# Calculated mean nearest-neighbour distance, effective electron mass, elastic constant C44 and effective hole mass for crystals of three elements

We calculated the mean nearest-neighbour distance, effective electron mass, elastic constant C44 and effective hole mass of 13 crystals of three elements with PBEsol, using ABINIT, and collect the values below.

| crystal | structure | mean nearest-neighbour distance (Å) | electron mass (mₑ) | C44 (GPa) | hole mass (mₑ) |
|---|---|---|---|---|---|
| LiNbCl6 | R-3 | 2.380 | 1.502 | 14 | 1.5 |
| Nb2PbO6 | P-31m | 2.047 | 0.987 | 38 | 0.7 |
| Ta2PbO6 | P-31m | 2.047 | 0.863 | 38 | 0.7 |
| YScN2 | P3m1 | 2.174 | 0.691 | 105 | 0.4 |
| CaPbF4 | R-3m | 2.384 | 0.579 | 37 | 4.7 |
| HfGeO4 | I-4m2 | 1.927 | 0.514 | 46 | 3.8 |
| YAlO3 | cubic perovskite | 1.988 | 0.447 | 154 | 0.7 |
| RbSnF3 | cubic perovskite | 2.531 | 0.364 | 9 | 0.2 |
| Al3As2P | P3m1 | 2.411 | 0.317 | 37 | 0.3 |
| YGaN2 | P-4m2 | 2.065 | 0.221 | 27 | 1.4 |
| ScAlN2 | P4/mmm | 2.144 | 0.206 | 203 | 0.3 |
| RbPbI3 | cubic perovskite | 3.375 | 0.146 | 3 | 0.1 |
| Zn2HgTe3 | I-4m2 | 2.665 | 0.036 | 27 | 0.1 |

Of all entries, ScAlN2 has the highest elastic constant C44, 203 GPa, and RbPbI3 the lowest, 3 GPa. In most pairs of crystals, the one with the higher elastic constant C44 has the smaller mean nearest-neighbour distance. Compare ScAlN2 and HfGeO4: the elastic constant C44 is 203 GPa for ScAlN2 and 46 GPa for HfGeO4, while the mean nearest-neighbour distance is 2.144 Å and 1.927 Å. Against the tendency, the mean nearest-neighbour distance of ScAlN2 is larger. The comparison of YScN2 with Nb2PbO6 gives one more exception. With 105 GPa, the elastic constant C44 of YScN2 is higher than the 38 GPa of Nb2PbO6, but the mean nearest-neighbour distance of YScN2 is larger, 2.174 Å against 2.047 Å. Crystals that contain aluminium (3 in the table) reach a mean elastic constant C44 of 131 GPa, compared with 34 GPa for the rest.